Crystals of space group P3m1: minimum direct gaps

The 6 crystals of space group P3m1 in the table below are compared by their minimum direct gaps, which were computed with ABINIT 10.8.3 at the PBE+D2 level. For the structures, I used geometries that had been relaxed earlier with PBE+D3(BJ). It should be said that the mean atomic mass does not come from the calculations but simply from the formula of each crystal.

\begin{tabular}{lrr}
\hline
crystal & minimum direct gap (eV) & mean atomic mass (u) \\
\hline
Ga4TeSe2S & 0.589 & 74.6 \\
Mo2Te3Se & 0.910 & 108.9 \\
Mo2TeSe3 & 1.111 & 92.7 \\
Al3Ga5Se8 & 1.224 & 66.3 \\
Mo2SeS3 & 1.312 & 61.2 \\
Be3CS & 2.119 & 14.2 \\
\hline
\end{tabular}

There is a tendency in the table for a higher mean atomic mass to go together with a smaller minimum direct gap, even if not every crystal fits it. One exception can be seen when comparing Mo2Te3Se with Ga4TeSe2S. Although Mo2Te3Se has the higher mean atomic mass (108.9 u against 74.6 u), its minimum direct gap of 0.910 eV is larger than that of Ga4TeSe2S, which is 0.589 eV. Taking only the 3 crystals that contain tellurium, the mean minimum direct gap is 0.870 eV, while for the remaining crystals it is 1.552 eV.